The table lists formation energy, minimum direct gap and volume per atom for 18 crystals that contain germanium, calculated with rev-vdW-DF2 in VASP. Not every crystal here is known to be makeable. Calculations of this kind cannot settle that, and some of these crystals exist only on paper.

| crystal | formation energy (eV/atom) | minimum direct gap (eV) | volume per atom (Å³) |
|---|---|---|---|
| SiGeO4 (P-4m2) | -2.15 | 3.2 | 11.228 |
| MgGeO2 (C2/m) | -1.90 | 2.7 | 12.197 |
| MgGe3O4 (I4mm) | -1.53 | 2.1 | 14.521 |
| Ga2Ge4O11 (P-1) | -1.77 | 1.7 | 14.534 |
| Ge2OF2 (C2/m) | -1.85 | 3.4 | 16.234 |
| GePb5O8 (P-1) | -1.31 | 2.2 | 16.362 |
| ZnGeSn2O4 (P4mm) | -1.29 | 1.7 | 16.835 |
| GeSnC2 (P-6m2) | 1.19 | 1.3 | 17.369 |
| GaGe2BiS5 (P3m1) | -0.44 | 0.6 | 21.220 |
| ScGe2SbSe5 (P3m1) | -0.65 | 0.7 | 24.122 |
| GePbSeS (Pmn2_1) | -0.44 | 0.5 | 24.961 |
| Ge4Te3Se (Pmc2_1) | -0.13 | 0.6 | 26.471 |
| GeSe2 (I-42d) | -0.22 | 1.4 | 27.009 |
| ZrGeCl6 (P-31m) | -1.54 | 2.5 | 28.232 |
| Ge2Sb2Te4S (R3m) | -0.12 | 0.6 | 29.057 |
| GeSb2Te3Se (Pm) | -0.14 | 0.3 | 29.931 |
| MgGeTe3 (Pm) | -0.28 | 0.3 | 30.030 |
| Ge2Bi3SbTe8 (Pm) | -0.17 | 0.4 | 32.208 |

Where the minimum direct gap is larger, the formation energy is usually lower. An exception: GeSnC2 has a larger minimum direct gap than MgGeTe3 (1.3 eV against 0.3 eV), while its formation energy is higher (1.19 eV/atom against -0.28 eV/atom). Split by whether they contain oxygen, the crystals give mean formation energy values of -1.69 eV/atom (7 crystals) and -0.27 eV/atom (the rest).